**Calculated bulk modulus, Young's modulus and Poisson's ratio of crystals that contain cadmium**

Using UPET with PET-OMat-S+D3(BJ), we calculated the bulk modulus, Young's modulus and Poisson's ratio of 13 crystals that contain cadmium. The table summarizes the values.

```
crystal,bulk modulus (GPa),Young's modulus (GPa),Poisson's ratio
Cd4Te2SeS (Pm),45.5,33.02,0.379
CdS (wurtzite),58.5,43.60,0.376
Cd2TeSe (R3m),43.0,32.28,0.375
Cd4HgTeSe4 (Cm),46.9,36.00,0.372
Cd2Hg2Te3Se (Cm),40.4,31.63,0.369
CdHg3Te3Se (Cm),39.3,31.03,0.368
CdSe (zinc blende),49.8,39.48,0.368
Cd6Te5Se (P31m),40.7,33.40,0.363
Na2CdSe2 (Ibam),26.9,29.91,0.315
CdMoSiO6 (P312),135.9,152.27,0.313
Cd3Br4Cl2 (P-1),19.0,23.19,0.296
CaCdBr4 (P2/m),17.1,22.04,0.285
CdAsP (I2_12_12_1),41.9,57.98,0.269
```

The Young's modulus and the bulk modulus mostly move in the same direction. A crystal with a higher Young's modulus usually also has a higher bulk modulus. One exception: CdAsP has a higher Young's modulus than Cd4HgTeSe4 (57.98 GPa against 36.00 GPa), while the bulk modulus of CdAsP is lower (41.9 GPa against 46.9 GPa). At the upper end of the bulk modulus values is CdMoSiO6, with 135.9 GPa. At the lower end is CaCdBr4, with 17.1 GPa.